## Exercise: Young's modulus, elastic constant C44 and transverse speed of sound of crystals that contain selenium

The Young's modulus, elastic constant C44 and transverse speed of sound of 9 crystals that contain selenium are given below. These values come from calculations with SevenNet-l3i5 in SevenNet.

```
crystal     structure  Young's modulus (GPa)  C44 (GPa)  transverse speed of sound (km/s)
Mg2GeSnSe6         R3                     40      11.06                              1.73
Hg4Te2SeS      P4/mmm                     38      14.41                              1.22
Mg6Se5S            R3                     47      16.15                              2.42
MgHg4Te4Se        I-4                     33      17.83                              1.35
Zn5Te4Se        I-4m2                     53      29.38                              1.93
Pb3TeSeS         P3m1                     55      32.95                              1.67
Zn2SeS          P-4m2                     68      35.45                              2.36
LaTaSe2O2        R-3m                     91      40.83                              2.12
Gd8Se3SO8       P-3m1                    128      55.92                              2.55
```

The elastic constant C44 ranges from 11.06 GPa for Mg2GeSnSe6 to 55.92 GPa for Gd8Se3SO8. So Gd8Se3SO8 has the highest value, and Mg2GeSnSe6 has the lowest. Compare any two crystals in the table. In most cases, the one with the higher Young's modulus also has the higher elastic constant C44.

An example against the trend is Mg2GeSnSe6 compared with MgHg4Te4Se. With 40 GPa against 33 GPa, Mg2GeSnSe6 has the higher Young's modulus. Its elastic constant C44, however, is lower: 11.06 GPa against 17.83 GPa. The mean elastic constant C44 depends on the group. It is 15.01 GPa for the 3 crystals that contain magnesium. It is 34.82 GPa for those that do not.

Not every crystal in this list may be possible to make. Calculations of this kind do not answer that question. Some exist only on paper.